**Crystals that contain oxygen: minimum direct gaps**

In this exercise we work with 12 crystals that contain oxygen, whose minimum direct gaps were computed at the PBE0 level in PySCF. Before these calculations, all structures were relaxed with a different method, PBEsol. The mean atomic mass is not a calculated result: it follows directly from the formula.

```
crystal	minimum direct gap (eV)	mean atomic mass (u)
ZrSiO4 (F-43m)	7.3	30.6
CaO (rock salt)	6.9	28.0
TiSiO4 (F-43m)	6.8	23.3
SrTiO3 (P4mm)	4.5	36.7
CrMoO6 (Amm2)	4.1	30.5
LiInO2 (P6_3/mmc)	3.9	38.4
TiSiO4 (Cmmm)	3.3	23.3
BaTiSO2 (Pmm2)	3.2	49.9
SnO2 (rutile)	3.1	50.2
Cu2O (Pn-3m)	2.6	47.7
Li5BiO (F-43m)	1.2	37.1
Ca3SnO (Pm-3m)	0.8	51.0
```

Next, set minimum direct gap against mean atomic mass. On the whole, the crystals with a larger minimum direct gap are those with a lower mean atomic mass. ZrSiO4 runs against this trend. Its minimum direct gap is larger than that of TiSiO4 (Cmmm) (7.3 eV against 3.3 eV), yet its mean atomic mass is higher (30.6 u against 23.3 u).

We find a further exception in BaTiSO2 and Li5BiO. Although BaTiSO2 has the larger minimum direct gap of the two, 3.2 eV compared with 1.2 eV, its mean atomic mass (49.9 u) is higher than that of Li5BiO (37.1 u). The 3 crystals that contain silicon have a mean minimum direct gap of 5.8 eV. The others average 3.4 eV. The minimum direct gap ranges from 0.8 eV for Ca3SnO up to 7.3 eV for ZrSiO4.